## Computed mean nearest-neighbour distance and density of crystals that contain selenium

The following table collects the calculated mean nearest-neighbour distance and density of 8 crystals that contain selenium. The calculations were carried out in UPET 0.3.1 at the PET-OMat-S level. The column of mean atomic masses does not derive from the calculations. It follows from the composition given by the formula.

```
crystal              mean nearest-neighbour distance (Å)  density (g/cm³)  mean atomic mass (u)
Mg3CdSe4 (P-43m)                                    2.61            3.762                    63
CaMnSeS (Cm)                                        2.73            3.943                    52
Zn4TeSeS2 (P3m1)                                    2.43            4.738                    67
Sn3Te2Se (I4/mmm)                                   3.07            6.122                   115
La2SeO2 (P-3m1)                                     2.56            6.174                    78
CdSn2TeSe2 (Imm2)                                   2.93            6.224                   106
MgPb2Te2Se (I4/mmm)                                 2.89            6.730                   129
Pb5Se4S (I4/mmm)                                    3.06            7.803                   138
```

With respect to the mean nearest-neighbour distance, the extremes are Sn3Te2Se at 3.07 Å and Zn4TeSeS2 at 2.43 Å. Crystals with a higher mean atomic mass tend to have a larger mean nearest-neighbour distance as well. An exception is Zn4TeSeS2 compared with CaMnSeS. Although Zn4TeSeS2 has the higher mean atomic mass, 67 u against 52 u, its mean nearest-neighbour distance of 2.43 Å is smaller than the 2.73 Å of CaMnSeS.